Calculated density of states near the Fermi level and maximum atomic spin moment for point defects in crystals that contain iron

The table lists the density of states near the Fermi level and maximum atomic spin moment of 14 point defects in crystals that contain iron, calculated with r2SCAN in VASP. Geometries were relaxed with PBE in a preceding step.

| crystal | crystal structure | defect | DOS within 0.4 eV of the Fermi level (states/eV per atom) | max. spin moment of an atom (μB) |
|---|---|---|---|---|
| FeSi2 | P4/mmm | B interstitial, cell of 25 atoms | 0.335 | 0.999 |
| FeMoSbP | Pm | 25% W | 0.635 | 1.785 |
| HfFe2 | cubic Laves | Zn-doped, cell of 24 atoms | 0.563 | 2.323 |
| FeSn | P6/mmm | Sb-doped, cell of 36 atoms | 0.484 | 2.572 |
| FeAgAs | P4/nmm | Ag-on-As antisite, cell of 24 atoms | 0.617 | 2.730 |
| FeNi | R-3m | Fe vacancy, cell of 31 atoms | 0.924 | 2.948 |
| Fe6NiPt | Fm-3m | Fe-on-Pt antisite, cell of 32 atoms | 0.909 | 2.957 |
| Na4ZnFe3As4 | Pmm2 | 25% Pb | 0.392 | 3.129 |
| Fe2Co21B6 | Fm-3m | B interstitial, cell of 30 atoms | 0.838 | 3.146 |
| Fe3Ni3Pt2 | P-4m2 | 16.7% Ga | 0.655 | 3.229 |
| FePt | P4/mmm | 25% Au, +1.6% biaxial strain in the (001) plane | 0.612 | 3.257 |
| Fe2Ni3 | R-3m | 16.7% Mn | 0.867 | 3.426 |
| SrFeO3 | cubic perovskite | 25% La | 0.200 | 3.439 |
| CdFeO2 | R-3m | 25% N | 0.474 | 3.941 |

The largest maximum atomic spin moment belongs to CdFeO2 with 25% N, the smallest to the B interstitial in FeSi2. Across these entries, maximum atomic spin moment and density of states near the Fermi level vary without a clear connection. Na4ZnFe3As4 with 25% Pb (3.129 μB) and the B interstitial in Fe2Co21B6 (3.146 μB) nearly match in maximum atomic spin moment. In density of states near the Fermi level they differ clearly, 0.392 states/eV per atom against 0.838 states/eV per atom.